# Computed outward shift of the neighbours and maximum shift of a host atom for a set of magnesium vacancies in crystals that contain nitrogen

This section reports the outward shift of the neighbours and maximum shift of a host atom of 7 magnesium vacancies in crystals that contain nitrogen. The values were calculated with the unnamed code, using PBEsol.

```
crystal       crystal structure                                      defect  mean outward shift of neighbours (Å)  max. shift of a host atom (Å)
MgHf3N4                   Pm-3m                Mg vacancy, cell of 31 atoms                                 0.083                          0.083
Mg3BN3                   P4/mmm  Mg vacancy (4-fold site), cell of 55 atoms                                 0.090                          0.134
MgGa2GeN4                   I-4                Mg vacancy, cell of 31 atoms                                 0.154                          0.159
MgZnSi2N4                    Pc                Mg vacancy, cell of 31 atoms                                 0.141                          0.212
Mg4Si2GeSnN8                 P1  Mg vacancy (site 2 of 4), cell of 31 atoms                                 0.090                          0.217
KMgScN2                   P-4m2                Mg vacancy, cell of 39 atoms                                 0.151                          0.366
Mg3Al2N4                   C2/c  Mg vacancy (6-fold site), cell of 35 atoms                                −0.339                          2.214
```

The smallest maximum shift of a host atom was calculated for the Mg vacancy in MgHf3N4, 0.083 Å, whereas the Mg vacancy in Mg3Al2N4 reaches the largest maximum shift of a host atom in the set, 2.214 Å. No clear relation between maximum shift of a host atom and outward shift of the neighbours is apparent in this table.